Listed below are the elastic constant C12 and density of 16 crystals of space group R3m. All values were obtained from calculations with PET-OMat-S in UPET.

```
crystal         C12 (GPa)  density (g/cm³)
Ta4W3                 214           16.975
CoCu2Pt2              134           14.240
TaGeC2                 97            8.610
LaCu4Pd                90            8.486
LiFe3Co3Si2Ge2        120            6.915
InB6Sb7                40            5.952
Ti2AlPd2P             107            5.895
VInC2                 119            5.582
AlHgSbS                27            5.511
In4CdP4S               38            4.571
Al4GaSb5               30            4.325
MgCuSe2                45            4.291
Be2Cd5S7               47            4.210
NaTiBrN                58            4.115
Al3AsSe3               50            3.886
Mg5TeSeS3              34            2.721
```

The highest elastic constant C12 in the table is found for Ta4W3 (214 GPa), the lowest for AlHgSbS (27 GPa). Crystals with a higher elastic constant C12 mostly have a higher density as well. An exception is found in Al3AsSe3 and AlHgSbS: Al3AsSe3 has the higher elastic constant C12 of the two (50 GPa against 27 GPa), yet its density is lower than that of AlHgSbS (3.886 g/cm³ against 5.511 g/cm³).